# On the maximum atomic spin moment and maximum gap near the Fermi level of magnesium vacancies in crystals that contain oxygen

In this section we turn to 9 magnesium vacancies in crystals that contain oxygen, whose maximum atomic spin moment and maximum gap near the Fermi level were calculated with PBE using SIESTA 5.4.2 and are set out in the table below. The geometries on which these values rest were obtained earlier by relaxation with PBEsol.

| crystal | crystal structure | defect | max. spin moment of an atom (μB) | max. gap near the Fermi level (eV) |
|---|---|---|---|---|
| MgZnO2 | R-3m | Mg vacancy, cell of 27 atoms | 0.18 | 2.86 |
| Mg3Zn2O5 | R-3m | Mg vacancy (site 2 of 2), cell of 39 atoms | 0.21 | 2.88 |
| Mg3B2O6 | Pnnm | Mg vacancy (site 1 of 2), cell of 43 atoms | 0.23 | 5.18 |
| MgTa2O6 | Pmn2_1 | Mg vacancy, cell of 35 atoms | 0.25 | 3.03 |
| Mg2GeSnO6 | R3 | Mg vacancy (site 1 of 2), cell of 39 atoms | 0.31 | 2.09 |
| MgSnO3 | R-3 | Mg vacancy, cell of 39 atoms | 0.33 | 2.50 |
| Mg4SiGeO8 | P3m1 | Mg vacancy (site 2 of 2), cell of 27 atoms | 0.36 | 3.69 |
| MgGa2O4 | R3m | Mg vacancy (4-fold site), cell of 27 atoms | 0.55 | 1.77 |
| Mg2SiO4 | Imma | Mg vacancy (site 2 of 3), cell of 27 atoms | 0.67 | 4.73 |

Among these crystals the maximum atomic spin moment is largest for the Mg vacancy in Mg2SiO4, at 0.67 μB, and smallest for the Mg vacancy in MgZnO2, at 0.18 μB. If one sets the maximum gap near the Fermi level against the maximum atomic spin moment, no consistent pattern emerges for these crystals.